# Computed change in volume per atom and distance to the site's neighbours for point defects in crystals that contain arsenic

This table collects r2SCAN results for the change in volume per atom and distance to the site's neighbours of 8 point defects in crystals that contain arsenic. I performed the calculations with VASP.

| crystal | crystal structure | defect | change in volume (%) | mean distance to neighbours (Å) |
|---|---|---|---|---|
| Al3CuAs2Se2 | P-4m2 | Ge-doped, cell of 32 atoms | 0.89 | 2.54 |
| Al2In5Sb2As5 | R3m | 25% Si | 0.03 | 2.56 |
| Ga4In3As5P2 | R3m | 20% Te | 6.22 | 2.78 |
| AlGa4As5 | R3m | Hg-doped, cell of 30 atoms | 1.32 | 2.59 |
| SrAl2GaAs | P3m1 | Si-doped, cell of 30 atoms | -0.57 | 2.50 |
| Al3In2Sb2As3 | R3m | Te-doped, cell of 30 atoms | 0.98 | 2.83 |
| RbZn4As3 | P4/mmm | Si-doped, cell of 32 atoms | -1.08 | 2.55 |
| GaIn2Sb2As | P3m1 | Te-doped, cell of 24 atoms | 1.21 | 2.87 |

Crystals with a larger change in volume per atom tend to have a larger distance to the site's neighbours as well. Compare Ga4In3As5P2 with 20% Te and Te-doped GaIn2Sb2As. The change in volume per atom of Ga4In3As5P2 with 20% Te is larger (6.22 % against 1.21 %), but its distance to the site's neighbours is smaller (2.78 Å against 2.87 Å), contrary to the tendency.